The formation energy, maximum zone-centre phonon frequency without LO shift, mean nearest-neighbour distance and density shown for the following 10 crystals that contain tin were obtained by calculation, with PET-MAD-S 1.6 as the method and UPET 0.3.1 as the code.

```
crystal	structure	formation energy (eV/atom)	max. phonon at Γ, no LO shift (cm⁻¹)	mean nearest-neighbour distance (Å)	density (g/cm³)
InAuPtSn	P3m1	-0.424	168.2	2.7454	12.1
AgAuSn	R3m	0.087	144.2	2.8499	11.5
Ga3Au2Ir2Sn3	Pm	-0.184	282.2	2.5743	11.4
Cu2Ag3AuSn2	Pm	0.069	169.0	2.7770	10.5
CuSnBi2	Pm	0.188	148.0	2.8794	9.5
Sn2Pb3Te4Se	Cm	-0.448	117.8	3.0799	7.2
ZnAu2SnSe3S	Cm	-0.301	335.7	2.4228	7.0
Hg2GeSnSb3P	P1	0.059	321.7	2.5530	6.7
Sn5PbS6	C2/m	-0.469	221.1	2.8636	5.5
ZnSnTeSe	P3m1	-0.377	196.4	2.6474	4.9
```

Among these crystals, Sn2Pb3Te4Se has the largest mean nearest-neighbour distance (3.0799 Å) and ZnAu2SnSe3S the smallest (2.4228 Å). In most cases, a crystal whose maximum zone-centre phonon frequency without LO shift is higher has a smaller mean nearest-neighbour distance. Compare Sn5PbS6 with InAuPtSn: the maximum zone-centre phonon frequency without LO shift is 221.1 cm⁻¹ for Sn5PbS6 and 168.2 cm⁻¹ for InAuPtSn, so Sn5PbS6 has the higher maximum zone-centre phonon frequency without LO shift. Its mean nearest-neighbour distance, however, is larger, 2.8636 Å against 2.7454 Å.

These results say nothing about whether each crystal can actually be made. Some are known only from calculations.